This table gives calculated values of the band gaps for 11 crystals that contain oxygen. The calculations used r2SCAN+rVV10 and were carried out in VASP. Structural relaxation preceded these calculations and was performed with PBE. The column for mean atomic mass is derived from the composition of each crystal rather than from the calculations.

```
crystal    structure  mean atomic mass (u)  band gap (eV)
ZrNbSi2O8        I-4                    31          0.000
CaCuO2        P4/mmm                    34          0.000
MgNi2O4       spinel                    29          0.000
WMoO6         P4/mmm                    47          0.162
Ba2BiSbO6      Fm-3m                    70          1.966
Hf3SnO8         C2/m                    65          3.147
TaNbAl2O8         Cm                    38          3.487
TaAlO4        Cmc2_1                    45          3.714
YScTa2O8          C2                    52          4.251
AlAsO4        P3_221                    28          4.356
HfSO5           Pnma                    42          4.685
```

Among the crystals in the table, 3 contain aluminium. Their mean band gap is 3.852 eV, compared with 1.776 eV for the remainder. No evident connection between the band gap and the mean atomic mass can be discerned in these data.